The table lists Young's modulus and elastic constant C33 for 17 crystals of space group P3m1 that contain nitrogen, calculated with r2SCAN in the unnamed code.

\begin{tabular}{lrr}
\hline
crystal & Young's modulus (GPa) & C33 (GPa) \\
\hline
Al3AsPN & 117.98 & 233.2 \\
Al5GaP3N3 & 171.95 & 251.2 \\
AlGa2In3N6 & 194.40 & 326.8 \\
ZrCdN2 & 161.73 & 332.2 \\
MgSiN2 & 230.19 & 336.5 \\
ZrZnN2 & 231.48 & 362.3 \\
Ga3InN4 & 232.92 & 364.9 \\
NbMoN & 227.62 & 405.3 \\
ZrNbN & 275.47 & 406.7 \\
ZrMoN & 290.08 & 411.6 \\
TaMoN & 247.15 & 432.1 \\
Zr2MoC2N & 408.23 & 463.9 \\
HfWN & 345.10 & 468.6 \\
Hf2NbCN2 & 446.06 & 469.2 \\
Ti2NbCN2 & 476.97 & 516.7 \\
ZrHfCN & 377.00 & 568.4 \\
V2WCN2 & 639.91 & 912.9 \\
\hline
\end{tabular}

There is a general tendency for a higher Young's modulus to go with a higher elastic constant C33. The tendency does not hold for ZrZnN2 and NbMoN. Although the Young's modulus of ZrZnN2 is higher (231.48 GPa compared with 227.62 GPa), its elastic constant C33 of 362.3 GPa is lower than the 405.3 GPa of NbMoN. Likewise, Hf2NbCN2 has the higher Young's modulus when set against ZrHfCN, at 446.06 GPa versus 377.00 GPa, while its elastic constant C33, at 469.2 GPa, is lower than the 568.4 GPa of ZrHfCN. Averaged over the 5 crystals that contain carbon, the elastic constant C33 is 586.2 GPa, while the remaining crystals average 360.9 GPa. In elastic constant C33, the table spans from Al3AsPN, at 233.2 GPa, up to V2WCN2, at 912.9 GPa. Not every crystal in this set has necessarily been made, and some exist only on paper. Calculations of this kind cannot settle whether they can be.